**Calculated maximum zone-centre phonon frequency without LO shift, transverse speed of sound and bulk modulus for crystals of two elements**

Here you will find calculated values of the maximum zone-centre phonon frequency without LO shift, transverse speed of sound and bulk modulus for 9 crystals of two elements. The calculations were done with PET-OMat-S in UPET.

```
crystal  structure  max. phonon at Γ, no LO shift (cm⁻¹)  transverse speed of sound (km/s)  bulk modulus (GPa)
HgTe     rock salt                                  63.3                               1.4                  51
Co3Pb2        R-3m                                 205.7                               1.5                  67
Pt2B          Pnnm                                 595.1                               1.8                 226
GeSe           R3m                                 167.8                               2.0                  35
Ni3Pd5        Cmm2                                 243.3                               2.2                 173
TiMo6         C2/m                                 259.1                               3.1                 227
Fe3Co2        Fmmm                                 287.7                               3.2                 168
HfO2      fluorite                                 569.2                               3.3                 247
ReO3     ReO3 type                                 681.7                               4.1                 234
```

The highest maximum zone-centre phonon frequency without LO shift in the table belongs to ReO3, at 681.7 cm⁻¹. The lowest belongs to HgTe, at 63.3 cm⁻¹. There is a tendency, with some exceptions, for the maximum zone-centre phonon frequency without LO shift to be higher in crystals where the bulk modulus is higher. HgTe and GeSe go against this tendency. The bulk modulus of HgTe (51 GPa) is higher than that of GeSe (35 GPa), yet its maximum zone-centre phonon frequency without LO shift (63.3 cm⁻¹) is lower than the maximum zone-centre phonon frequency without LO shift of GeSe (167.8 cm⁻¹). With a bulk modulus of 226 GPa for Pt2B and 227 GPa for TiMo6, the two are close in this respect. Their maximum zone-centre phonon frequency without LO shift, however, differs clearly, at 595.1 cm⁻¹ against 259.1 cm⁻¹.